## Results for crystals of space group P-4m2: Debye temperature, elastic constant C11, elastic constant C44 and volume per atom

Collected below are the Debye temperature, elastic constant C11, elastic constant C44 and volume per atom of 15 crystals of space group P-4m2, obtained from LDA calculations carried out with SIESTA 5.4.2.

| crystal | elastic Debye temperature (K) | C11 (GPa) | C44 (GPa) | volume per atom (Å³) |
|---|---|---|---|---|
| InBP2 | 462.03 | 184.7 | 72.79 | 17.360 |
| Al2BiAs | 267.98 | 104.7 | 39.24 | 26.816 |
| Cd2SeS | 198.94 | 93.1 | 23.24 | 25.724 |
| SnPbC2 | 375.19 | 224.9 | 97.95 | 17.060 |
| Pd2NCl | 218.82 | 201.4 | 3.41 | 14.520 |
| Si2GeSn | 379.77 | 138.1 | 57.09 | 23.764 |
| B2SbAs | 552.06 | 266.9 | 120.65 | 15.647 |
| In3AuP2Te2 | 194.79 | 88.9 | 26.79 | 28.445 |
| Pt2NCl | 160.78 | 233.9 | 2.24 | 14.655 |
| GePbC2 | 445.12 | 280.2 | 117.00 | 14.745 |
| In2BiP | 187.50 | 80.7 | 23.12 | 30.724 |
| GaInP2 | 357.31 | 140.7 | 54.11 | 22.439 |
| LiAgPbN2 | 287.75 | 148.5 | 30.29 | 14.563 |
| B2AsN | 950.49 | 462.0 | 210.69 | 9.301 |
| B2PN | 1324.32 | 533.1 | 258.45 | 8.493 |

Where the elastic constant C11 is higher, the volume per atom is usually smaller. Counter to this trend, the elastic constant C11 of SnPbC2 (224.9 GPa) is higher than that of LiAgPbN2 (148.5 GPa), and yet the volume per atom of SnPbC2 (17.060 Å³) is larger than that of LiAgPbN2 (14.563 Å³). Taken together, the 5 crystals that contain nitrogen reach a mean volume per atom of 12.306 Å³. For the remaining crystals the mean is 22.272 Å³.